The table below lists work function and density of states near the Fermi level for 12 films with (001) faces, all calculated with PBEsol+SOC in GPAW. All structures used here come from an earlier relaxation with PBE.

| crystal | crystal structure | film | work function (eV) | DOS within 0.2 eV of the Fermi level (states/eV per atom) |
|---|---|---|---|---|
| Rh3Ge2Sb(001) | – | 10 Å, Sb at the surface | 4.66 | 0.5 |
| Rh3Ge2As(001) | – | 10 Å, As at the surface | 4.95 | 0.5 |
| Mo3Ge4As2(001) | – | 12 Å, As at the surface | 4.78 | 0.8 |
| Ni3CuSn2(001) | – | 13 Å, Sn at the surface | 4.53 | 0.8 |
| RhGe(001) | – | 10 Å, Ge at the surface | 4.57 | 0.6 |
| Rh3SiGe2(001) | – | 10 Å, Si at the surface | 4.67 | 0.5 |
| TaNb2C3(001) | I4/mmm | 6.7 Å | 3.54 | 0.4 |
| ScAu2(001) | – | 13 Å, Au at the surface | 4.93 | 0.6 |
| Al2Mo3Ge4(001) | – | 12 Å, Al at the surface | 3.55 | 0.8 |
| MoGe2(001) | – | 12 Å, Ge at the surface | 4.47 | 0.7 |
| InNi3CuSn(001) | – | 13 Å, In at the surface | 4.32 | 0.7 |
| Mo3Si2Ge4(001) | – | 12 Å, Si at the surface | 4.46 | 0.5 |

Knowing the density of states near the Fermi level of a crystal here tells you little about its work function. Rh3Ge2As(001) comes out on top for work function with 4.95 eV, while TaNb2C3(001) sits at the bottom with 3.54 eV.